### Computed lattice parameter c and longitudinal speed of sound of selected crystals with the wurtzite structure

We report calculated lattice parameter c and longitudinal speed of sound for 10 crystals with the wurtzite structure. Calculations used r2SCAN in VASP.

```
crystal	c (Å)	longitudinal speed of sound (km/s)
MgO	5.022	8.1
BeSe	6.010	6.0
GaP	6.336	6.3
MgS	6.438	6.6
AlAs	6.587	6.0
GaAs	6.588	5.1
InP	6.841	4.9
PdS	6.882	4.0
InAs	7.083	4.1
HgTe	7.629	2.7
```

MgO has the highest longitudinal speed of sound in the table (8.1 km/s), and HgTe has the lowest longitudinal speed of sound (2.7 km/s). In most cases the longitudinal speed of sound is lower where the lattice parameter c is larger. MgS deviates from this trend: its lattice parameter c (6.438 Å) exceeds that of BeSe (6.010 Å), yet its longitudinal speed of sound (6.6 km/s) is higher than that of BeSe (6.0 km/s). For AlAs 6.0 km/s, GaAs 5.1 km/s, InAs 4.1 km/s, where a single element is replaced by its heavier homologue, the longitudinal speed of sound falls at every step.